Here are 12 crystals that contain lead. For each I give the band gap, density of states near the Fermi level and formation energy as I calculated them at the rVV10 level with the unnamed code.

| crystal | structure | band gap (eV) | DOS within 0.2 eV of the Fermi level (states/eV per atom) | formation energy (eV/atom) |
|---|---|---|---|---|
| CdPbSe2 | P-6m2 | 0.0 | 0.4 | -0.301 |
| AgPbSeBr | P4/nmm | 0.0 | 0.2 | -0.137 |
| Ti2PbBiO6 | R3 | 0.0 | 0.3 | -2.341 |
| GePbSe2 | P-6m2 | 0.0 | 0.2 | -0.185 |
| CdPbSe2 | P4mm | 0.0 | 0.2 | -0.312 |
| SiPb3C2 | P3m1 | 0.0 | 0.3 | 0.584 |
| TiSnPb2S6 | Pmm2 | 0.0 | 0.1 | -0.731 |
| TiRuPb2O6 | P4/mmm | 0.0 | 0.4 | -1.824 |
| Si3SnPbC3 | P3m1 | 0.0 | 0.2 | 0.010 |
| Mn2Pb2Te5 | P-3m1 | 0.0 | 0.4 | -0.156 |
| Si3Sn2Pb2C3 | P3m1 | 0.0 | 0.4 | 0.357 |
| Ti2Pb2Te5 | P-3m1 | 0.0 | 0.7 | -0.441 |

In this table, density of states near the Fermi level does not follow formation energy in any consistent direction. I get the highest formation energy for SiPb3C2 (0.584 eV/atom) and the lowest formation energy for Ti2PbBiO6 (-2.341 eV/atom).